Listed below are the Fermi velocity and lattice parameter a of 9 crystals of space group Pmm2 that contain platinum, as calculated with r2SCAN in GPAW.

```
crystal  mean Fermi velocity (×10⁵ m/s)  a (Å)
Fe2NiPt                           4.026  2.649
CoPtW2                            4.826  2.700
TaPtIrW                           4.296  2.792
PtIrWMo                           5.654  2.756
PtRu3                             3.994  2.736
NbPtIrW                           4.572  2.785
PtIrSi2                           5.626  3.338
PtIrRuW                           3.492  2.761
PtRh2Mo                           3.578  2.762
```

The lattice parameter a and the Fermi velocity do not appear to be related in any systematic way here.